### Table of volume per atom and lattice parameter c for crystals with the hcp structure

This table holds volume per atom and lattice parameter c for 7 crystals with the hcp structure. The values come from BLYP calculations in SIESTA.

| crystal | volume per atom (Å³) | c (Å) |
|---|---|---|
| Zn | 15.0 | 4.95 |
| Mg | 23.2 | 5.20 |
| Cu | 12.5 | 4.26 |
| Rh | 15.0 | 4.47 |
| La | 40.4 | 6.26 |
| Li | 19.6 | 5.00 |
| Ru | 14.5 | 4.36 |

The lattice parameter c ranges from 4.26 Å for Cu to 6.26 Å for La. Crystals with a larger lattice parameter c mostly have a larger volume per atom.